For this exercise I calculated the density and volume per atom of 9 crystals of two elements with PBE, running VASP, and collected the results in the table below. The mean atomic mass column is taken from the formula, not from the calculations.

<table>
<tr><th>crystal</th><th>structure</th><th>mean atomic mass (u)</th><th>density (g/cm³)</th><th>volume per atom (Å³)</th></tr>
<tr><td>B3P2</td><td>P1</td><td>19</td><td>2.8</td><td>11.3</td></tr>
<tr><td>Si2B3</td><td>Cmmm</td><td>18</td><td>2.8</td><td>10.4</td></tr>
<tr><td>Al5Cu</td><td>P-6m2</td><td>33</td><td>3.5</td><td>15.8</td></tr>
<tr><td>Sc4Te</td><td>Pm-3m</td><td>61</td><td>3.6</td><td>28.1</td></tr>
<tr><td>Cd3I2</td><td>P-3m1</td><td>118</td><td>4.6</td><td>42.5</td></tr>
<tr><td>FeNi</td><td>P4/mmm</td><td>57</td><td>8.4</td><td>11.3</td></tr>
<tr><td>GaMo</td><td>P4/mmm</td><td>83</td><td>8.9</td><td>15.4</td></tr>
<tr><td>AuAs3</td><td>Cu3Au type</td><td>105</td><td>9.1</td><td>19.3</td></tr>
<tr><td>TiW2</td><td>CdI2 type</td><td>139</td><td>14.2</td><td>16.1</td></tr>
</table>

As a rule, where the mean atomic mass is higher, the density is higher too. Compare Cd3I2 with GaMo: with mean atomic mass values of 118 u and 83 u, the mean atomic mass of Cd3I2 is higher. Its density, however, is lower, at 4.6 g/cm³ against 8.9 g/cm³. Cd3I2 is less dense than GaMo even though its atoms are heavier. The reason is that they take up more room: 42.5 Å³ per atom against 15.4 Å³. Since density is the mean atomic mass divided by the volume per atom, this explains it fully.